Computed minimum optical phonon frequency, mean nearest-neighbour distance, formation energy and maximum zone-centre phonon frequency without LO shift for crystals of space group Pm-3n

The minimum optical phonon frequency, mean nearest-neighbour distance, formation energy and maximum zone-centre phonon frequency without LO shift of 7 crystals of space group Pm-3n were computed with PBEsol. VASP 6.6.1 was used for all runs, and the table shows the results.

| crystal | min. optical phonon at Γ (cm⁻¹) | mean nearest-neighbour distance (Å) | formation energy (eV/atom) | max. phonon at Γ, no LO shift (cm⁻¹) |
|---|---|---|---|---|
| V3Co | 169 | 2.3629 | −0.2218 | 389 |
| Al3Sn | −40 | 2.7739 | 0.2046 | 340 |
| OsMo3 | 92 | 2.5450 | 0.0020 | 295 |
| V3Ge | 126 | 2.4230 | −0.3866 | 278 |
| Nb3Pt | 69 | 2.6396 | −0.4273 | 272 |
| V3Au | 86 | 2.4747 | −0.0868 | 238 |
| AgMo3 | 105 | 2.5667 | 0.3667 | 231 |

The mean nearest-neighbour distance ranges from 2.3629 Å for V3Co to 2.7739 Å for Al3Sn. In general, a higher minimum optical phonon frequency goes with a smaller mean nearest-neighbour distance. AgMo3 and V3Au go against this. AgMo3 has a higher minimum optical phonon frequency (105 cm⁻¹ against 86 cm⁻¹), yet its mean nearest-neighbour distance is larger (2.5667 Å against 2.4747 Å). The phonon table lists imaginary frequencies as negative numbers. Such a frequency shows that the structure is not stable in this form.